For 18 crystals that contain indium we calculated the mean nearest-neighbour distance and bulk modulus with r2SCAN, running the unnamed code, and the results are summarised below.

| crystal | structure | mean nearest-neighbour distance (Å) | bulk modulus (GPa) |
|---|---|---|---|
| AlIn | P4/mmm | 3.0716 | 54.13 |
| AgInTe2 | P-4m2 | 2.7957 | 42.06 |
| AlIn2Sb3 | C222_1 | 2.7326 | 47.49 |
| Ga3InSb4 | P3m1 | 2.6818 | 48.07 |
| In2SbP | P-4m2 | 2.6564 | 53.50 |
| AlIn3Sb3P | R3m | 2.6000 | 51.64 |
| GaIn3As4 | P3m1 | 2.5727 | 56.62 |
| In3AsP2 | Imm2 | 2.5704 | 64.63 |
| In2S3 | R-3c | 2.5691 | 83.08 |
| Al5InAs6 | Pmm2 | 2.4687 | 72.65 |
| GaInS3 | R3c | 2.4138 | 80.85 |
| In2Cu2TeSeS2 | P1 | 2.4049 | 60.89 |
| YInN2 | P4/mmm | 2.3947 | 168.94 |
| YSc4InN6 | Cm | 2.2527 | 196.80 |
| GaIn3N4 | P-43m | 2.0445 | 151.79 |
| Sc2AlIn3N6 | Cm | 2.0195 | 152.45 |
| ScAlIn2O6 | P-6m2 | 2.0011 | 186.50 |
| Sc2InCu3O6 | C2/m | 1.9031 | 145.25 |

Of these crystals, AlIn has the largest mean nearest-neighbour distance, at 3.0716 Å, whilst Sc2InCu3O6 has the smallest mean nearest-neighbour distance, at 1.9031 Å. Crystals with a larger mean nearest-neighbour distance tend to have a lower bulk modulus. The tendency does not hold for YSc4InN6 against Sc2InCu3O6: the mean nearest-neighbour distance is larger for YSc4InN6 (2.2527 Å against 1.9031 Å), whereas its bulk modulus is higher (196.80 GPa against 145.25 GPa).